### Table of densities for crystals that contain hafnium

For 11 crystals that contain hafnium, we calculated the densities with r2SCAN in GPAW, and the results are gathered in the table below. The mean atomic mass is not a calculated result. It follows directly from the chemical formula.

<table>
<tr><th>crystal</th><th>structure</th><th>mean atomic mass (u)</th><th>density (g/cm³)</th></tr>
<tr><td>KLaHf2O6</td><td>I-42m</td><td>63</td><td>7.67</td></tr>
<tr><td>Zr2HfTiSi4Ge4</td><td>C2</td><td>68</td><td>6.76</td></tr>
<tr><td>ZrHf2SiO8</td><td>Pm</td><td>50</td><td>7.30</td></tr>
<tr><td>SrHfTi2O6</td><td>P4/mmm</td><td>46</td><td>6.58</td></tr>
<tr><td>Hf2TiNbSi4</td><td>Pmmm</td><td>76</td><td>7.75</td></tr>
<tr><td>Hf3Ga2Cu4</td><td>P-62m</td><td>103</td><td>10.96</td></tr>
<tr><td>SrHfSb2Te2</td><td>P4mm</td><td>127</td><td>7.39</td></tr>
<tr><td>K2HfF6</td><td>Fm-3m</td><td>41</td><td>3.96</td></tr>
<tr><td>SrHf2PbO6</td><td>P4/mmm</td><td>75</td><td>8.83</td></tr>
<tr><td>Hf2ZnPd</td><td>Heusler</td><td>132</td><td>12.12</td></tr>
<tr><td>HfSi2C3</td><td>P6_3mc</td><td>45</td><td>6.15</td></tr>
</table>

Crystals with a higher mean atomic mass mostly have a higher density as well, although this is a tendency rather than a strict rule. An exception appears with SrHfSb2Te2 and SrHf2PbO6. The density of SrHfSb2Te2 is lower (7.39 g/cm³, against 8.83 g/cm³ for SrHf2PbO6), even though SrHfSb2Te2 has the higher mean atomic mass (127 u, against 75 u). Comparing SrHfSb2Te2 with SrHf2PbO6, we find the heavier atoms in SrHfSb2Te2, but also the larger volume per atom: 28.6 Å³, compared with 14.1 Å³. The extra volume more than compensates, and that alone makes SrHfSb2Te2 the less dense of the two. Hf2ZnPd has the highest density of the table, 12.12 g/cm³. At the other end is K2HfF6, with 3.96 g/cm³.